Point defects in crystals that contain oxygen, calculated maximum atomic spin moment and maximum gap near the Fermi level

We ran mBJ calculations in VASP for 13 point defects in crystals that contain oxygen. The table shows the resulting maximum atomic spin moment and maximum gap near the Fermi level. Structure relaxation was done separately, with PBE.

| crystal | crystal structure | defect | max. spin moment of an atom (μB) | max. gap near the Fermi level (eV) |
|---|---|---|---|---|
| LaZnPO | P4/nmm | P vacancy, −2.4% biaxial strain in the (001) plane, cell of 31 atoms | 0.06 | 0.9 |
| Ba2ZrTiO6 | Fm-3m | 16.7% N | 0.74 | 1.0 |
| SrSnO3 | cubic perovskite | Bi-doped, cell of 40 atoms | 0.21 | 1.4 |
| MgZnO2 | R-3m | Cu-doped, −1.6% biaxial strain in the (0001) plane, cell of 28 atoms | 0.73 | 2.0 |
| PbTiO3 | P4mm | 25% Sb | 0.26 | 2.3 |
| AlGaO3 | R3 | Pb-doped, cell of 40 atoms | 0.26 | 2.3 |
| SiSn3O8 | Cmmm | N-doped, cell of 24 atoms | 0.66 | 2.5 |
| SiO2 | P4_12_12 | 25% Sb | 0.27 | 2.8 |
| LiGeBO4 | I-4 | Li-on-Ge antisite, cell of 35 atoms | 0.60 | 3.4 |
| ZnBeO2 | P3m1 | Li-doped, cell of 36 atoms | 0.13 | 3.9 |
| Mg2TiGeO6 | R3 | F interstitial, cell of 41 atoms | 0.21 | 3.9 |
| Hf2SiSnO8 | I-4m2 | B-doped, cell of 48 atoms | 0.25 | 4.3 |
| YAl3O6 | C2/m | Al vacancy (6-fold site), cell of 29 atoms | 0.58 | 4.6 |

Sorting by maximum gap near the Fermi level does not bring any clear order into the maximum atomic spin moment. The largest maximum gap near the Fermi level in the table belongs to the Al vacancy in YAl3O6, at 4.6 eV. The smallest belongs to the P vacancy in LaZnPO, at 0.9 eV.